Calculated gap between filled and empty levels, defect formation energy, maximum shift of a host atom and outward shift of the neighbours for oxygen vacancies

The numbers below are calculated, not measured: gap between filled and empty levels, defect formation energy, maximum shift of a host atom and outward shift of the neighbours for 6 oxygen vacancies, obtained with r2SCAN in VASP 6.6.1.

| crystal | crystal structure | defect | gap between filled and empty levels (eV) | defect formation energy (eV) | max. shift of a host atom (Å) | mean outward shift of neighbours (Å) |
|---|---|---|---|---|---|---|
| MgSO4 | Cmcm | O vacancy (3-fold site), cell of 35 atoms | 5.6 | 3.77 | 0.2 | -0.12 |
| HfGeO4 | I4_1/a | O vacancy, cell of 23 atoms | 3.3 | 4.46 | 0.3 | -0.32 |
| ZnO | rock salt | O vacancy, cell of 31 atoms | 1.7 | 1.61 | 0.1 | -0.07 |
| YInO3 | R32 | O vacancy (site 2 of 2), cell of 29 atoms | 1.7 | 4.77 | 0.2 | -0.05 |
| WMoO6 | P4mm | O vacancy (next to 1 Mo), cell of 31 atoms | 0.0 | 3.23 | 0.5 | 0.48 |
| Sc4S3O3 | R32 | O vacancy, cell of 29 atoms | 0.5 | 6.60 | 0.3 | 0.18 |

On the whole, gap between filled and empty levels and outward shift of the neighbours move in opposite directions here. Where the gap between filled and empty levels is larger, the outward shift of the neighbours is usually smaller. For the O vacancy in MgSO4 and the O vacancy in HfGeO4, the gap between filled and empty levels is 5.6 eV and 3.3 eV, and the outward shift of the neighbours is -0.12 Å and -0.32 Å. Here the crystal with the larger gap between filled and empty levels has the larger outward shift of the neighbours, against the tendency. If you sort by outward shift of the neighbours, the O vacancy in WMoO6 comes out on top with 0.48 Å and the O vacancy in HfGeO4 at the bottom with -0.32 Å.